Crystals that contain molybdenum: minimum direct gaps

Using VASP 6.6.1 at the r2SCAN level, the minimum direct gaps were obtained for 16 crystals that contain molybdenum. They are listed below. Before these calculations, the structures were relaxed with r2SCAN+rVV10. The mean atomic mass is fixed by the formula and is not an output of the calculations.

```
crystal          minimum direct gap (eV)  mean atomic mass (u)
WMoO6 (Pm)                           2.8                    47
WMoO6 (Pmn2_1)                       2.7                    47
Hg2MoO4 (C2/c)                       2.0                    80
WMo3S8 (Pmm2)                        1.7                    61
Mo3SnS8 (P-6m2)                      1.4                    55
WMo3Se8 (Pmm2)                       1.3                    92
MoS3 (Pnma)                          1.3                    48
MoO3 (Cmcm)                          1.2                    36
WMoTe4 (Cm)                          1.1                   132
WMoTe4 (Cmm2)                        1.1                   132
Mo2Te3S (Cm)                         1.1                   101
WMo3Te8 (Imm2)                       1.0                   124
MoTe4Br (P-1)                        1.0                   114
Mo4Te7Se (Cm)                        1.0                   113
Mo4Te7Se (Pm)                        0.9                   113
MoTeSe (Cm)                          0.9                   101
```

- Where the minimum direct gap is larger, the mean atomic mass is mostly lower.
- The tendency does not hold for WMoTe4 (Cm) and MoTeSe. Although WMoTe4 (Cm) has the larger minimum direct gap of the two (1.1 eV, 0.9 eV), its mean atomic mass of 132 u is higher than the 101 u of MoTeSe.
- Splitting the table, the 4 crystals that contain oxygen average 2.2 eV in minimum direct gap, while the others average 1.1 eV.